Here are the effective electron mass and effective hole mass I calculated for 14 crystals of two elements, using r2SCAN as implemented in VASP. The mean atomic mass in the table is not a result of the calculations but follows directly from the formula.

| crystal | structure | mean atomic mass (u) | electron mass (mₑ) | hole mass (mₑ) |
|---|---|---|---|---|
| Si5Sn | P2_1/m | 43 | 0.3 | 0.2 |
| ZrSe2 | Pca2_1 | 83 | 1.2 | 0.3 |
| Na3Sb | P6_3/mmc | 48 | 0.1 | 0.4 |
| Sn3As4 | P-43m | 94 | 0.1 | 0.4 |
| Lu2Se3 | R-3c | 117 | 0.8 | 0.4 |
| Sc2O3 | P-3m1 | 28 | 0.9 | 0.8 |
| SrS2 | I4/mmm | 51 | 1.1 | 0.9 |
| LiBr | rock salt | 43 | 0.4 | 0.9 |
| P2Se5 | Fdd2 | 65 | 0.5 | 1.0 |
| RuS2 | Pa-3 | 55 | 0.4 | 1.0 |
| SiO2 | Pbcn | 20 | 0.4 | 1.0 |
| Hf3N4 | I-43d | 84 | 0.6 | 1.3 |
| Ga2O3 | Ia-3 | 37 | 0.3 | 1.8 |
| GeO2 | Pbca | 35 | 0.3 | 3.7 |

- In this set of crystals, knowing the mean atomic mass tells you little about the effective electron mass.
- The mean effective electron mass is 0.8 mₑ for the 3 crystals that contain selenium and 0.4 mₑ for all the others.
- ZrSe2 and Hf3N4 have nearly the same mean atomic mass, 83 u and 84 u, yet their effective electron masses differ clearly, at 1.2 mₑ and 0.6 mₑ.